**Calculated lattice parameter a, elastic constant C11, elastic constant C33 and longitudinal speed of sound of crystals of space group R3 that contain sulfur**

The table lists the lattice parameter a, elastic constant C11, elastic constant C33 and longitudinal speed of sound of 14 crystals of space group R3 that contain sulfur, calculated with MACE-MPA-0 in MACE 0.3.16.

| crystal | a (Å) | C11 (GPa) | C33 (GPa) | longitudinal speed of sound (km/s) |
|---|---|---|---|---|
| SnSbPS6 | 6.2702 | 83 | 48 | 4.10 |
| MnSnS3 | 6.4460 | 99 | 62 | 4.29 |
| InSnPS6 | 6.1958 | 95 | 71 | 4.40 |
| MgHgSi2S6 | 6.0984 | 167 | 78 | 5.12 |
| ZnCd5Se4S2 | 7.4148 | 66 | 81 | 3.61 |
| Zn5CdSe4S2 | 7.0098 | 90 | 105 | 4.28 |
| GaIn3S6 | 6.5360 | 119 | 114 | 4.75 |
| Sc2AlInS6 | 6.3979 | 127 | 122 | 6.00 |
| ScAl2InS6 | 6.3217 | 136 | 139 | 6.18 |
| AlGa3S6 | 6.1882 | 141 | 147 | 5.57 |
| ScAl2GaS6 | 6.2060 | 146 | 148 | 6.57 |
| Al3GaS6 | 6.1147 | 160 | 163 | 6.78 |
| Ni4Sb3S5 | 8.3535 | 139 | 165 | 4.98 |
| Ni4P3S5 | 7.9443 | 177 | 181 | 6.32 |

For Al3GaS6 the longitudinal speed of sound is 6.78 km/s, the highest longitudinal speed of sound listed. For ZnCd5Se4S2 it is 3.61 km/s, the lowest longitudinal speed of sound listed. A higher longitudinal speed of sound mostly goes with a higher elastic constant C11 in this table.

One case against the trend: for ScAl2InS6 the longitudinal speed of sound is 6.18 km/s and the elastic constant C11 is 136 GPa, for MgHgSi2S6 the longitudinal speed of sound is 5.12 km/s and the elastic constant C11 is 167 GPa. The higher longitudinal speed of sound here comes with the lower elastic constant C11. Mean longitudinal speed of sound: 6.22 km/s for the 5 crystals that contain aluminium, 4.65 km/s for the rest.

Calculations of this kind say nothing about synthesis. Some of the crystals listed exist only on paper.